# The distance to the site's neighbours and change in volume per atom of point defects in crystals that contain hafnium

The table below lists the distance to the site's neighbours and change in volume per atom of 14 point defects in crystals that contain hafnium, all calculated at the PET-MAD-S 1.6 level with UPET.

| crystal | crystal structure | defect | mean distance to neighbours (Å) | change in volume (%) |
|---|---|---|---|---|
| Hf2SnC | P6_3/mmc | 25% Y | 2.4682 | 5.9 |
| Zr2HfTiN4 | Pmm2 | 25% Bi | 2.3943 | 4.7 |
| ZrHfN2 | P4/mmm | F-doped, cell of 32 atoms | 2.4546 | 1.0 |
| HfPtSi2 | Pmn2_1 | Ge-doped, cell of 32 atoms | 2.7099 | 0.7 |
| Zr7HfN8 | C2/m | 6.25% C | 2.2753 | 0.5 |
| HfTi3N4 | Cmmm | 12.5% O | 2.2569 | 0.4 |
| HfNbO4 | P-4m2 | Zr-doped, cell of 24 atoms | 2.0628 | 0.2 |
| HfMo2 | cubic Laves | 12.5% Sc | 3.1608 | 0.1 |
| Zr2HfN3 | P-3m1 | 11.1% Na | 2.3511 | 0.0 |
| HfNbWC3 | P3m1 | 8.33% N | 2.3273 | 0.0 |
| HfRuP | P-62m | S-doped, cell of 27 atoms | 2.6292 | 0.0 |
| Ba2ZrHfO6 | P4/mmm | Cd-doped, cell of 40 atoms | 2.9020 | −0.3 |
| ScHf5 | P-62m | Ta-doped, cell of 36 atoms | 3.1379 | −0.8 |
| Hf3TiC4 | C2/m | Nb-doped, cell of 32 atoms | 2.2643 | −0.8 |

Within this table, the distance to the site's neighbours and the change in volume per atom show no clear relation to one another. A similar distance to the site's neighbours does not guarantee a similar change in volume per atom: Hf2SnC with 25% Y (2.4682 Å) and F-doped ZrHfN2 (2.4546 Å) have changes in volume per atom of 5.9 % and 1.0 % respectively. The extremes of distance to the site's neighbours are found in HfMo2 with 12.5% Sc (3.1608 Å) and Zr-doped HfNbO4 (2.0628 Å).